Computed densities of states near the Fermi level of crystals that contain titanium

The values in the table were obtained from WC calculations in FLEUR MaX-R8.1 and cover the densities of states near the Fermi level of 13 crystals that contain titanium. Structural relaxation had been carried out earlier with PBEsol, and the relaxed structures were used as given. The column for mean atomic mass was filled in from the formulas, not from the calculations.

```
crystal            mean atomic mass (u)  DOS within 0.2 eV of the Fermi level (states/eV per atom)
Zr2Ti2MoC5 (R3m)                     43                                                      0.259
TiSi (Pnma)                          38                                                      0.298
TiNb2CN2 (P-3m1)                     46                                                      0.419
Ti2NbN3 (I4/mmm)                     38                                                      0.422
TiMo3C4 (C2/m)                       48                                                      0.439
Ti3PtGe4 (Pm)                        79                                                      0.509
Ti2CuAg (P4mm)                       67                                                      0.577
TiTaIr2 (P4/mmm)                    153                                                      0.662
TiAlTlAs2 (P-4m2)                    86                                                      0.714
TiIn (P4/mmm)                        81                                                      0.787
Ti2Mo2CN (I-4m2)                     52                                                      0.800
TiNbRh4 (F-43m)                      92                                                      1.441
Ti3Sn (Pm-3n)                        66                                                      1.648
```

Of the crystals in the table, Ti3Sn had the highest density of states near the Fermi level, at 1.648 states/eV per atom, and Zr2Ti2MoC5 the lowest density of states near the Fermi level, at 0.259 states/eV per atom. A higher density of states near the Fermi level tended to go with a higher mean atomic mass in this set. Comparing Ti3Sn with TiTaIr2 went against the tendency: the density of states near the Fermi level of Ti3Sn was higher (1.648 states/eV per atom against 0.662 states/eV per atom), yet its mean atomic mass was lower (66 u against 153 u).